Calculated effective hole mass, band gap and mean nearest-neighbour distance of crystals that contain aluminium

The table below gives the effective hole mass, band gap and mean nearest-neighbour distance of 7 crystals that contain aluminium. All values were calculated with TPSS in VASP 6.6.1.

| crystal | hole mass (mₑ) | band gap (eV) | mean nearest-neighbour distance (Å) |
|---|---|---|---|
| ScAl3O6 (Cm) | 3.73 | 4.27 | 1.818 |
| MgAl2O4 (spinel) | 2.68 | 5.34 | 1.932 |
| LaLuAl2O6 (P4/mmm) | 0.84 | 3.24 | 1.995 |
| GaAlP2 (R3m) | 0.27 | 1.66 | 2.375 |
| AlGa2As2P (I-4m2) | 0.18 | 1.38 | 2.428 |
| Al5As4P (Cm) | 0.28 | 1.52 | 2.435 |
| AlGaSbP (Pmm2) | 0.16 | 0.35 | 2.479 |

- Of the crystals in the table, ScAl3O6 has the largest effective hole mass (3.73 mₑ) and AlGaSbP the smallest (0.16 mₑ).
- If one sorts the crystals by band gap, the effective hole mass mostly increases along with it: a larger band gap tends to come with a larger effective hole mass.
- One exception is MgAl2O4. Its band gap is larger than that of ScAl3O6 (5.34 eV against 4.27 eV), and still its effective hole mass, at 2.68 mₑ, is smaller than that of ScAl3O6, at 3.73 mₑ.
- Averaged over the 3 crystals that contain oxygen, the effective hole mass is 2.42 mₑ. The remaining crystals give a mean of 0.22 mₑ.

A word of caution: some of the crystals listed here exist only on paper, and calculations of this kind do not show whether all of them can be made.